Crystals of space group P3m1: c-axis Drude plasma energy and maximum zone-centre phonon frequency without LO shift

The values below are calculated with PBE in VASP and cover the c-axis Drude plasma energy and maximum zone-centre phonon frequency without LO shift of 16 crystals of space group P3m1.

```
crystal   c-axis Drude plasma energy (eV)  max. phonon at Γ, no LO shift (cm⁻¹)
Ag2AuSn                               7.2                                145.05
CdAg2Au                               7.9                                153.37
CuAuSnBi                              6.3                                178.61
CuAuSnSb                              6.0                                185.80
CoNiPd                                5.4                                261.92
ZrWGe                                 3.3                                265.68
NiPtRu2                               5.3                                273.15
Al3NiAg                               4.8                                357.02
ZrWSi                                 3.1                                415.54
NbCrN2                                4.4                                594.82
ZrWC                                  1.5                                608.34
NbVN2                                 3.2                                628.71
TiWC                                  1.8                                665.23
HfMoCN                                1.2                                695.44
WMoN2                                 6.0                                705.97
AlWN2                                 3.8                                756.86
```

- Crystals with a higher maximum zone-centre phonon frequency without LO shift tend to have a lower c-axis Drude plasma energy, although the trend is not strict.
- The tendency does not hold for WMoN2 and ZrWGe. With a maximum zone-centre phonon frequency without LO shift of 705.97 cm⁻¹, WMoN2 exceeds ZrWGe (265.68 cm⁻¹) in this respect, but its c-axis Drude plasma energy of 6.0 eV is higher than that of ZrWGe, which is 3.3 eV.
- Crystals that contain carbon, 3 in number, reach a mean c-axis Drude plasma energy of 1.5 eV, while the others reach 5.1 eV.